Crystals that contain germanium: density, formation energy and mean nearest-neighbour distance

The table lists the density, formation energy and mean nearest-neighbour distance of 10 crystals that contain germanium, calculated with r2SCAN in VASP 6.6.1.

| crystal | structure | density (g/cm³) | formation energy (eV/atom) | mean nearest-neighbour distance (Å) |
|---|---|---|---|---|
| Mn3CrCo4Ge4 | C2/m | 8.09 | -0.17 | 2.448 |
| MoSiGe | I4mm | 7.65 | -0.25 | 2.616 |
| ZnAu2GeTe4 | I-4 | 7.24 | -0.16 | 2.669 |
| ZrHfTi2Si3Ge | Pm | 6.62 | -0.80 | 2.560 |
| Ge3SnSe4 | C2/m | 5.75 | -0.20 | 2.751 |
| Ge4SnC | I-4m2 | 5.65 | 0.51 | 2.324 |
| Ge3C | P-4m2 | 5.63 | 0.52 | 2.168 |
| ZrHfGe2Se8 | C222 | 5.26 | -0.64 | 2.553 |
| SiGe3 | P-6m2 | 4.64 | 0.03 | 2.409 |
| Si8Ge3C | Cm | 3.17 | 0.27 | 2.222 |

The highest and lowest values of the formation energy are those of Ge3C (0.52 eV/atom) and ZrHfTi2Si3Ge (-0.80 eV/atom). In general, the formation energy is lower where the mean nearest-neighbour distance is larger.

ZnAu2GeTe4 departs from this tendency: its mean nearest-neighbour distance is larger than that of ZrHfGe2Se8 (2.669 Å against 2.553 Å), yet its formation energy is higher (-0.16 eV/atom against -0.64 eV/atom). The tendency is also not followed by Ge3SnSe4 relative to ZrHfTi2Si3Ge: with a larger mean nearest-neighbour distance (2.751 Å as opposed to 2.560 Å), Ge3SnSe4 has a higher formation energy (-0.20 eV/atom as opposed to -0.80 eV/atom). The 3 crystals in the table that contain carbon differ in mean formation energy from the others: 0.43 eV/atom compared with -0.31 eV/atom.